### Computed maximum zone-centre phonon frequency without LO shift and lattice parameter a of selected crystals with the cubic Laves structure

14 crystals with the cubic Laves structure are listed below with their maximum zone-centre phonon frequency without LO shift and lattice parameter a. All values were calculated with PET-OMAD-S in UPET.

\begin{tabular}{lrr}
\hline
crystal & max. phonon at Γ, no LO shift (cm⁻¹) & a (Å) \\
\hline
HfW2 & 272.00 & 7.55 \\
MgCu2 & 306.48 & 6.93 \\
TaBe2 & 614.90 & 6.48 \\
LaNi2 & 231.69 & 7.23 \\
TaV2 & 386.66 & 7.05 \\
HfMo2 & 330.15 & 7.50 \\
CaIr2 & 228.52 & 7.48 \\
NaPt2 & 250.51 & 7.48 \\
BaPd2 & 192.20 & 7.93 \\
ZrV2 & 277.95 & 7.25 \\
MgPt2 & 277.02 & 7.40 \\
CaPd2 & 258.04 & 7.61 \\
SrPd2 & 219.34 & 7.78 \\
MgW2 & 250.68 & 7.52 \\
\hline
\end{tabular}

A higher maximum zone-centre phonon frequency without LO shift mostly goes with a smaller lattice parameter a in this table. HfMo2 runs against this: its maximum zone-centre phonon frequency without LO shift is higher than that of LaNi2 (330.15 cm⁻¹ against 231.69 cm⁻¹), yet its lattice parameter a is larger (7.50 Å against 7.23 Å).

The largest lattice parameter a belongs to BaPd2, at 7.93 Å. The smallest lattice parameter a belongs to TaBe2, at 6.48 Å. Of the listed crystals, 3 contain palladium. Their mean lattice parameter a is 7.77 Å, against 7.26 Å for the remainder. Along CaPd2 7.61 Å, SrPd2 7.78 Å, BaPd2 7.93 Å, one element moves down its group and the lattice parameter a grows each time.